The longitudinal speed of sound and transverse speed of sound of crystals that contain boron

None of the numbers in this table were measured. They are the longitudinal speed of sound and transverse speed of sound of 9 crystals that contain boron, computed with CHGNet 0.3.0 in the chgnet package. Only the mean atomic mass does not come from the calculations, since it is determined by the formula.

| crystal | longitudinal speed of sound (km/s) | mean atomic mass (u) | transverse speed of sound (km/s) |
|---|---|---|---|
| LaRh3B (Pm-3m) | 4.31 | 91.7 | 1.412 |
| NdRh3B (Pm-3m) | 4.34 | 92.8 | 1.639 |
| Ga2BAs3 (P3m1) | 4.38 | 62.5 | 1.728 |
| Al2BAs3 (P3m1) | 4.44 | 48.3 | 1.735 |
| HfRh3B (Pm-3m) | 4.85 | 99.6 | 1.863 |
| CeRh3B (Pm-3m) | 4.86 | 91.9 | 1.531 |
| BAs (zinc blende) | 5.15 | 42.9 | 2.071 |
| NbB2 (P6/mmm) | 7.27 | 38.2 | 2.739 |
| BP (wurtzite) | 7.96 | 20.9 | 3.033 |

Crystals with a higher transverse speed of sound tend to have a higher longitudinal speed of sound as well. Compare Ga2BAs3 and CeRh3B: the transverse speed of sound is higher for Ga2BAs3 (1.728 km/s, against 1.531 km/s), while the longitudinal speed of sound is lower (4.38 km/s, against 4.86 km/s). The highest longitudinal speed of sound belongs to BP (7.96 km/s), while LaRh3B has the lowest (4.31 km/s). Of the crystals in the table, 4 contain rhodium. Their mean longitudinal speed of sound is 4.59 km/s, against 5.84 km/s for the others.